Crystals that contain nitrogen: calculated minimum direct gap and effective electron mass

Using VASP 6.6.1, I obtained the minimum direct gap and effective electron mass of 7 crystals that contain nitrogen at the mBJ level. These calculated values are listed in the table. The crystal structures were relaxed beforehand with PBE. I obtained the mean atomic mass from the chemical formula alone, not from the calculations.

```
crystal          mean atomic mass (u)  minimum direct gap (eV)  electron mass (mₑ)
GaIn4N5 (R3m)                    59.9                    0.728                 0.1
YSc2InN4 (P4mm)                  43.7                    1.399                 0.4
YGa2N3 (Immm)                    45.1                    1.971                 0.2
Si3Ge3N8 (Imm2)                  29.6                    3.402                 0.4
AlGaBN3 (P3m1)                   24.9                    4.082                 0.3
AlB2N3 (Imm2)                    15.1                    4.736                 0.4
Li3NO4 (Pnma)                    12.4                    7.998                 1.8
```

As a rule, though not without exception, a crystal with a higher mean atomic mass has a smaller effective electron mass here. The trend breaks down for YSc2InN4 relative to AlGaBN3. Its mean atomic mass is higher, at 43.7 u against 24.9 u, but its effective electron mass is larger, at 0.4 mₑ against 0.3 mₑ. At 1.8 mₑ, the effective electron mass of Li3NO4 is the largest in the table. The smallest effective electron mass, 0.1 mₑ, belongs to GaIn4N5. Splitting the table, the 3 crystals that contain gallium average 0.2 mₑ in effective electron mass, while the others average 0.8 mₑ.